### Calculated values of volume per atom and isotopically pure lattice thermal conductivity at 300 K across crystals with the antifluorite structure

Below we give the volume per atom and isotopically pure lattice thermal conductivity at 300 K for 7 crystals with the antifluorite structure, as calculated with PET-MAD-S 1.6+D3(BJ) in UPET. The mean atomic mass column reflects the composition only and is not a result of the calculations.

```
crystal  mean atomic mass (u)  volume per atom (Å³)  lattice thermal conductivity at 300 K, single isotopes (W/(m K))
Li2O                       10                 7.734                                                                36
Li2S                       15                14.853                                                                19
K2O                        31                20.929                                                                 5
Li2Te                      47                22.060                                                                12
Na2S                       26                22.322                                                                 9
Na2Se                      42                25.130                                                                 6
Rb2S                       68                37.963                                                                 3
```

A higher isotopically pure lattice thermal conductivity at 300 K mostly goes with a smaller volume per atom in this set. One exception is Na2S: its isotopically pure lattice thermal conductivity at 300 K is higher than that of K2O (9 W/(m K) against 5 W/(m K)), yet its volume per atom is larger (22.322 Å³ against 20.929 Å³). The table spans isotopically pure lattice thermal conductivity at 300 K values between 3 W/(m K), for Rb2S, and 36 W/(m K), for Li2O. The 3 crystals that contain lithium have a mean isotopically pure lattice thermal conductivity at 300 K of 22 W/(m K), and the remaining ones a mean isotopically pure lattice thermal conductivity at 300 K of 6 W/(m K).